**Shear modulus and longitudinal speed of sound of crystals that contain titanium: Calculated Values**

Calculated with PET-OMAD-S in UPET 0.3.1, the shear modulus and longitudinal speed of sound of 15 crystals that contain titanium are collected in the table below.

```
crystal             shear modulus (GPa)  longitudinal speed of sound (km/s)
Ti4NbN5 (C2/m)                    149.8                               8.732
Ti3CN2 (C2/m)                     183.5                               9.811
ZrTiTaAl5 (P4/mmm)                 66.1                               5.885
ZrTi3Si4 (Pm)                      94.4                               7.505
Ti2NbCN2 (Imm2)                   162.0                               8.631
TiSi2 (Cmcm)                       99.3                               8.002
Ti5Ru4W (P4/mmm)                   87.2                               5.766
HfTi2TaSi8 (Pm)                    91.3                               6.361
Zr2Hf2Ti3N7 (R3m)                 145.3                               7.120
Ti3WSi2Ge2 (Pmm2)                  66.7                               5.683
ZrTi3N4 (Pm-3m)                   147.8                               8.628
HfTiCN (Cm)                       170.5                               6.960
TiAlCu2 (P4mm)                     35.9                               5.290
TiMoN (P2_1/c)                     90.7                               6.746
Ti3Mo3C2O4 (P-3m1)                100.1                               7.380
```

Crystals with a higher shear modulus mostly have a higher longitudinal speed of sound as well. Compare HfTiCN with TiSi2: the shear modulus is 170.5 GPa against 99.3 GPa, while the longitudinal speed of sound is 6.960 km/s against 8.002 km/s, so HfTiCN has the lower longitudinal speed of sound despite the higher shear modulus.

Likewise, the shear modulus of Zr2Hf2Ti3N7 is higher than that of ZrTi3Si4, 145.3 GPa against 94.4 GPa, yet the longitudinal speed of sound of Zr2Hf2Ti3N7 is lower, 7.120 km/s against 7.505 km/s. For the rest of the table the mean longitudinal speed of sound is 6.484 km/s, compared with 8.090 km/s for the 7 crystals that contain nitrogen. The longitudinal speed of sound ranges from 5.290 km/s for TiAlCu2 to 9.811 km/s for Ti3CN2.